This table holds calculated values of the density and mean nearest-neighbour distance for 7 crystals of space group I4/mmm that contain palladium, obtained with WC in SIESTA. Unlike the other values, the mean atomic mass follows from the formula and requires no calculation.

```
crystal,density (g/cm³),mean nearest-neighbour distance (Å),mean atomic mass (u)
La2PdO4,7.31,2.225,64.03
Ba3PdO4,6.78,2.295,72.80
Ba2PdPbO4,7.83,2.277,81.53
VPd3,10.91,2.698,92.55
PdPb3O4,10.29,2.244,99.00
AgPd3,11.70,2.758,106.78
Pd2Pt,15.33,2.747,135.97
```

On the whole, the mean nearest-neighbour distance rises with the density, with some exceptions. The tendency does not hold for PdPb3O4 and Ba3PdO4. With 10.29 g/cm³ against 6.78 g/cm³, PdPb3O4 has the higher density, yet its mean nearest-neighbour distance is smaller: 2.244 Å against 2.295 Å.